# Selenium-doped crystals: maximum gap near the Fermi level and change in volume per atom

This table holds calculated values of maximum gap near the Fermi level and change in volume per atom for 12 selenium-doped crystals. The calculations used HSE06 and were run in the unnamed code.

```
crystal    crystal structure                      defect  max. gap near the Fermi level (eV)  change in volume (%)
Cu2ZnSnS4              I-42m  Se-doped, cell of 32 atoms                                 1.3                   2.2
Y2C3N6                  C2/m  Se-doped, cell of 33 atoms                                 1.8                   5.3
CdSiP2                 I-42d  Se-doped, cell of 40 atoms                                 1.9                   0.2
Ba2LaRuO6                P-1  Se-doped, cell of 40 atoms                                 2.0                   3.8
TiO2                P4_2/mnm  Se-doped, cell of 48 atoms                                 2.6                   4.2
TaBiO4                   P-1  Se-doped, cell of 24 atoms                                 3.1                   5.9
NbGaO4                  C2/m  Se-doped, cell of 36 atoms                                 3.2                   4.0
Mg2GeO4               spinel  Se-doped, cell of 56 atoms                                 3.3                   3.6
NbAlO4                  C2/m  Se-doped, cell of 48 atoms                                 3.6                   3.1
BaLa2PdO5             P4/mbm  Se-doped, cell of 36 atoms                                 3.6                   4.1
SrAl4O7                 C2/c  Se-doped, cell of 24 atoms                                 4.6                   5.1
SiO2                   I-42d  Se-doped, cell of 24 atoms                                 5.5                   3.4
```

In these data, the change in volume per atom does not follow the maximum gap near the Fermi level in any clear way. Crystals that contain oxygen (9 in the table) reach a mean maximum gap near the Fermi level of 3.5 eV, compared with 1.7 eV for the rest.